# Crystals that contain antimony and their computed mean nearest-neighbour distance and effective electron mass

For 10 crystals that contain antimony I ran r2SCAN+rVV10 calculations in VASP 6.6.1. The table shows the resulting mean nearest-neighbour distance and effective electron mass.

| crystal | structure | mean nearest-neighbour distance (Å) | electron mass (mₑ) |
|---|---|---|---|
| CrSb2F12 | P-1 | 1.9104 | 1.011 |
| TaSn2SbO6 | Pmm2 | 2.0323 | 0.636 |
| LiScRhSb | F-43m | 2.7711 | 0.483 |
| ScPbSbBr2 | P-6m2 | 2.9793 | 0.429 |
| GeBi3SbS7 | P3m1 | 2.7267 | 0.253 |
| Sn3Sb6Te7Se5 | P1 | 2.9296 | 0.176 |
| GeBiSb3Se7 | P3m1 | 2.8237 | 0.150 |
| GeSb2Te4 | R-3m | 2.9866 | 0.141 |
| GeBiSbTe4 | R3m | 2.9961 | 0.109 |
| BiSbTe2S | R3m | 2.9749 | 0.103 |

As a rough trend, the entries with a larger mean nearest-neighbour distance have a smaller effective electron mass. I'd point to ScPbSbBr2 and GeBiSb3Se7 as one exception. The mean nearest-neighbour distance is 2.9793 Å for ScPbSbBr2 and 2.8237 Å for GeBiSb3Se7, while the effective electron mass is 0.429 mₑ for ScPbSbBr2 and 0.150 mₑ for GeBiSb3Se7, so the effective electron mass of ScPbSbBr2 is larger despite its larger mean nearest-neighbour distance. GeSb2Te4 and BiSbTe2S break the trend as well. GeSb2Te4 has the larger mean nearest-neighbour distance of the two (2.9866 Å vs. 2.9749 Å), but its effective electron mass of 0.141 mₑ is larger than the 0.103 mₑ I get for BiSbTe2S.